We ran PBEsol calculations in FLEUR for 10 crystals that contain ruthenium and report their maximum atomic spin moments in the following table. The mean atomic mass is not a result of the calculations. It follows directly from the formula.

| crystal | structure | mean atomic mass (u) | max. spin moment of an atom (μB) |
|---|---|---|---|
| Co2Pt3Ru2Si2Ge2 | P3m1 | 100.61 | 1.4 |
| CeFeRu | Imma | 99.01 | 1.8 |
| Co3Ni3Ru2 | P-4m2 | 69.38 | 1.2 |
| Ag2Ru | antifluorite | 105.60 | 1.5 |
| Ru3O4 | Fd-3m | 52.46 | 0.4 |
| ZrMn2Ru4Mo | R-3m | 87.67 | 3.3 |
| BaEuAl6Ru4 | P6/mmm | 71.29 | 6.6 |
| Co4Ni2Ru | Cm | 64.88 | 1.6 |
| Cu2Ru | antifluorite | 76.05 | 1.2 |
| CoIrRu | P3m1 | 117.41 | 1.3 |

The largest maximum atomic spin moment belongs to BaEuAl6Ru4, at 6.6 μB. The smallest belongs to Ru3O4, at 0.4 μB. No clear tendency links the maximum atomic spin moment to the mean atomic mass in this table.